The following table holds the density and density of states near the Fermi level of 9 crystals of two elements. The values come from calculations in VASP with TPSS.

| crystal | density (g/cm³) | DOS within 0.2 eV of the Fermi level (states/eV per atom) |
|---|---|---|
| TaN (WC type) | 14.86 | 0.03 |
| HfGe (rock salt) | 10.72 | 0.26 |
| AgMo3 (Cu3Au type) | 10.46 | 0.60 |
| Nb3Sb (Pm-3n) | 9.00 | 0.54 |
| YBi (rock salt) | 7.89 | 0.15 |
| LaGe2 (I4_1/amd) | 6.54 | 0.36 |
| V2Co (antifluorite) | 6.41 | 1.73 |
| Ge7Sn (Cm) | 5.17 | 0.04 |
| MnO (wurtzite) | 4.33 | 0.07 |

Of all entries, V2Co has the highest density of states near the Fermi level (1.73 states/eV per atom) and TaN the lowest density of states near the Fermi level (0.03 states/eV per atom). The density and the density of states near the Fermi level appear unrelated in these data.